## Computed values for crystals of space group P3m1: minimum direct gaps

The minimum direct gaps of 19 crystals of space group P3m1 are shown below. They were computed with SIESTA 5.4.2 at the AM05 level. The calculations used structures relaxed beforehand with PBEsol. Unlike the other values, the mean atomic mass follows directly from the formula.

| crystal | minimum direct gap (eV) | mean atomic mass (u) |
|---|---|---|
| GaAlSb2 | 0.41 | 85 |
| Ge2SnSe3 | 0.24 | 83 |
| ZnHgS2 | 0.65 | 83 |
| AlGa3In2As6 | 0.15 | 76 |
| Ge3TeSeS | 0.39 | 76 |
| Zn4TeSe2S | 0.49 | 72 |
| LaLuO3 | 4.36 | 72 |
| GaAlAs2 | 0.99 | 62 |
| Zn2SeS | 1.75 | 60 |
| ScBiO3 | 1.35 | 60 |
| Al3Sb2P | 0.38 | 59 |
| AlGa3In2P6 | 0.84 | 54 |
| Ga6AsP5 | 1.39 | 54 |
| Y2GaN3 | 1.60 | 48 |
| ScInN2 | 1.58 | 47 |
| GaAlP2 | 1.71 | 40 |
| ScAl3N4 | 3.05 | 23 |
| ScAl5N6 | 3.18 | 22 |
| AlGaB2N4 | 3.96 | 22 |

The smallest minimum direct gap is found for AlGa3In2As6, with 0.15 eV. The largest is found for LaLuO3, with 4.36 eV. Crystals with a higher mean atomic mass mostly have a smaller minimum direct gap.

LaLuO3 and ScInN2 are an exception. LaLuO3 has the higher mean atomic mass (72 u against 47 u). Yet its minimum direct gap is larger, at 4.36 eV against 1.58 eV. The mean minimum direct gap is 2.67 eV for the 5 crystals that contain nitrogen. It is 1.08 eV for the rest. In the series GaAlP2 1.71 eV, GaAlAs2 0.99 eV, GaAlSb2 0.41 eV, one element moves down its group. The minimum direct gap falls at each step.